Computed band gaps across crystals of space group R-3

This section collects band gaps for 9 crystals of space group R-3. The values are results of rSCAN calculations carried out with GPAW. Before these calculations, all structures were relaxed with r2SCAN. Only the mean atomic mass is not a calculated quantity here. It is fixed by the formula.

```json
[
  {"crystal": "Sr3WO6", "band gap (eV)": 3.642, "mean atomic mass (u)": 54},
  {"crystal": "Te", "band gap (eV)": 0.813, "mean atomic mass (u)": 128},
  {"crystal": "TiZnCl6", "band gap (eV)": 2.035, "mean atomic mass (u)": 41},
  {"crystal": "Mg3WO6", "band gap (eV)": 3.695, "mean atomic mass (u)": 35},
  {"crystal": "Li2MoGeO6", "band gap (eV)": 2.610, "mean atomic mass (u)": 28},
  {"crystal": "TiZnBr6", "band gap (eV)": 1.331, "mean atomic mass (u)": 74},
  {"crystal": "Ca3WO6", "band gap (eV)": 3.756, "mean atomic mass (u)": 40},
  {"crystal": "TiZnF6", "band gap (eV)": 4.534, "mean atomic mass (u)": 28},
  {"crystal": "Ba3WO6", "band gap (eV)": 3.375, "mean atomic mass (u)": 69}
]
```

The largest band gap in the table belongs to TiZnF6, at 4.534 eV, and the smallest to Te, at 0.813 eV. The mean atomic mass and the band gap tend to move in opposite directions: a higher mean atomic mass usually comes with a smaller band gap. Against this trend, Ca3WO6 has a higher mean atomic mass than Li2MoGeO6 (40 u versus 28 u), and still the band gap of Ca3WO6 is larger: 3.756 eV against 2.610 eV.